For 9 crystals of three elements I computed the volume per atom and density using PET-OMAD-S+D3(BJ) as implemented in UPET. The values are collected below.

| crystal | structure | volume per atom (Å³) | density (g/cm³) |
|---|---|---|---|
| Hf3TiO8 | I-42m | 10.5 | 9.4 |
| SnPbO3 | Imma | 13.2 | 9.4 |
| BaZrO3 | cubic perovskite | 14.4 | 6.4 |
| B3Sb2As | P3m1 | 16.0 | 6.1 |
| Al2BP3 | Imm2 | 16.7 | 2.6 |
| HfSi2O6 | C222 | 16.8 | 3.6 |
| Al4GaP5 | I-4 | 19.9 | 2.8 |
| GaAlAs2 | P-4m2 | 22.1 | 4.6 |
| Al4GaSb5 | Imm2 | 28.1 | 4.7 |

- In this set the volume per atom is smallest for Hf3TiO8 (10.5 Å³) and largest for Al4GaSb5 (28.1 Å³).
- I see the density and the volume per atom moving in opposite directions in most cases: a crystal with a higher density usually has a smaller volume per atom.
- Al4GaSb5 does not fit this: its density is higher than that of Al2BP3 (4.7 g/cm³ against 2.6 g/cm³), yet its volume per atom is larger (28.1 Å³ against 16.7 Å³).
- Although the atoms of Al4GaSb5 take up more room than those of Al2BP3, Al4GaSb5 is the denser crystal. Its mean atomic mass, 78.6 u, is high enough compared with 26.3 u to outweigh the extra volume.
- The 3 crystals that contain gallium have a mean volume per atom of 23.4 Å³, the others one of 14.6 Å³.